## Calculated values of volume per atom and density across crystals that contain copper

Using PBE as implemented in VASP 6.6.1, we computed the volume per atom and density of 15 crystals that contain copper. The table below summarizes these values. The mean atomic mass in the table is not a calculated result, but follows directly from the chemical formula.

```json
[
  {"crystal": "GaInCu2Se4 (Aem2)", "volume per atom (Å³)": 24.210, "mean atomic mass (u)": 78.4, "density (g/cm³)": 5.380},
  {"crystal": "CuSn3 (P4/mmm)", "volume per atom (Å³)": 23.433, "mean atomic mass (u)": 104.9, "density (g/cm³)": 7.435},
  {"crystal": "Mg2CuAuSn2 (P-4m2)", "volume per atom (Å³)": 21.668, "mean atomic mass (u)": 91.1, "density (g/cm³)": 6.981},
  {"crystal": "InCuSe2 (C2/m)", "volume per atom (Å³)": 20.962, "mean atomic mass (u)": 84.1, "density (g/cm³)": 6.660},
  {"crystal": "Cd4CuAg7 (P-3m1)", "volume per atom (Å³)": 19.400, "mean atomic mass (u)": 105.7, "density (g/cm³)": 9.046},
  {"crystal": "ZrCu (Cm)", "volume per atom (Å³)": 17.624, "mean atomic mass (u)": 77.4, "density (g/cm³)": 7.291},
  {"crystal": "Al3Cu3Ag2 (P-6m2)", "volume per atom (Å³)": 15.793, "mean atomic mass (u)": 60.9, "density (g/cm³)": 6.405},
  {"crystal": "ScCu2 (I4_1/amd)", "volume per atom (Å³)": 15.479, "mean atomic mass (u)": 57.3, "density (g/cm³)": 6.152},
  {"crystal": "MnAl4Cu (I422)", "volume per atom (Å³)": 15.393, "mean atomic mass (u)": 37.7, "density (g/cm³)": 4.071},
  {"crystal": "ScCu2 (I4/mmm)", "volume per atom (Å³)": 15.320, "mean atomic mass (u)": 57.3, "density (g/cm³)": 6.216},
  {"crystal": "CuW3 (P2/m)", "volume per atom (Å³)": 15.308, "mean atomic mass (u)": 153.8, "density (g/cm³)": 16.680},
  {"crystal": "Ba2LuCu3O6 (P4/mmm)", "volume per atom (Å³)": 15.075, "mean atomic mass (u)": 61.4, "density (g/cm³)": 6.758},
  {"crystal": "Mn2CoCuGeSn (P3m1)", "volume per atom (Å³)": 14.354, "mean atomic mass (u)": 70.6, "density (g/cm³)": 8.169},
  {"crystal": "AlCuPt (Ima2)", "volume per atom (Å³)": 14.117, "mean atomic mass (u)": 95.2, "density (g/cm³)": 11.198},
  {"crystal": "Cu3Pt (P2/m)", "volume per atom (Å³)": 13.173, "mean atomic mass (u)": 96.4, "density (g/cm³)": 12.156}
]
```

In general, the mean atomic mass is higher where the density is higher, although the trend is not strict. Compare Al3Cu3Ag2 with GaInCu2Se4. The density is higher for Al3Cu3Ag2 (6.405 g/cm³ against 5.380 g/cm³), but the mean atomic mass of Al3Cu3Ag2 is lower (60.9 u against 78.4 u). In GaInCu2Se4 the volume per atom is 24.210 Å³, while in Al3Cu3Ag2 it is 15.793 Å³. This difference accounts for the lower density of GaInCu2Se4, even though its atoms are heavier.